Comparing point defects in crystals that contain germanium by distance to the site's neighbours and change in volume per atom

In this example, tblite 0.8.0 and GFN1-xTB were used to calculate the distance to the site's neighbours and change in volume per atom for 18 point defects in crystals that contain germanium, and the results are collected in the table below.

```
crystal    crystal structure                                             defect  mean distance to neighbours (Å)  change in volume (%)
SiGe                    Amm2    25% Al, −1.2% biaxial strain in the (100) plane                           2.4703                  1.95
SiGe7                   Amm2                         As-doped, cell of 32 atoms                           2.5619                 -0.08
SiGe4Sn                 P3m1                         Al-doped, cell of 24 atoms                           2.5181                  0.50
Si5Ge5SnC                 Pm                         Sb-doped, cell of 24 atoms                           2.6392                  1.95
SiGe2                   C2/m                          B-doped, cell of 24 atoms                           2.2172                 -4.11
Si3Ge4Sn                Amm2  6.25% Sb, +2.4% biaxial strain in the (001) plane                           2.7024                  0.21
SiGe2Sn                 P3m1                         Al-doped, cell of 36 atoms                           2.5506                  0.33
Si2Ge                     Cm                         Ga-doped, cell of 36 atoms                           2.5077                  0.61
Ge3Sn                    R3m                          B-doped, cell of 28 atoms                           2.2248                 -4.65
Si3Ge                   P3m1                         Ga-doped, cell of 36 atoms                           2.5164                  0.56
SiGe3                  P-4m2                         In-doped, cell of 32 atoms                           2.6918                  0.44
Ge5Sn3                Pmc2_1                                              5% As                           2.6000                  0.23
Si4Ge7Sn3                 Cm                                           7.14% As                           2.5211                 -0.63
SiGe2Sn3                P3m1                                            12.5% P                           2.5977                 -0.29
Si2Ge3Sn7               P3m1                                           14.3% Ga                           2.6358                 -3.07
Ge15Sn                    Cm                          P-doped, cell of 32 atoms                           2.5064                 -0.63
GeSn                    R-3m                         Ga-doped, cell of 28 atoms                           2.5594                 -0.98
Si4Ge7Sn                  Cm                                              25% P                           2.4736                 -1.22
```

Next, look at change in volume per atom against distance to the site's neighbours. Here the values do not follow any clear pattern.